For 14 crystals that contain germanium, the volume per atom and elastic constant C11 were calculated with PET-OMAD-S, using UPET, and are collected in the table that follows.

```
crystal        structure  volume per atom (Å³)  C11 (GPa)
Si5Ge7                P3                21.458      136.1
Ge3SeS2            P-3m1                19.820      116.0
Zn2GePbO6             R3                10.976      296.1
ZnGeSeC              R3m                16.270      188.6
Ge7Pb5                P3                29.996       63.4
Nb3V3GaGe             R3                14.937      229.2
YNbBe2Ge2          P-3m1                15.187      276.4
SiGe           rock salt                17.270      201.9
Hf2Ge2SeS           P4mm                17.627      199.9
GeSn2Te2Se          P3m1                27.765       71.5
GeSe           rock salt                21.498      170.5
La2AgPtGe2         P-6m2                22.453      164.4
ScAuGe      half-Heusler                19.835      138.7
GeSn2C              P3m1                21.597      103.4
```

A general tendency may be observed here: the higher the elastic constant C11, the smaller, as a rule, the volume per atom. One exception is GeSe. Its elastic constant C11 of 170.5 GPa exceeds the 116.0 GPa of Ge3SeS2, while its volume per atom, at 21.498 Å³, is larger than that of Ge3SeS2, at 19.820 Å³. The elastic constant C11 ranges from 63.4 GPa for Ge7Pb5 to 296.1 GPa for Zn2GePbO6.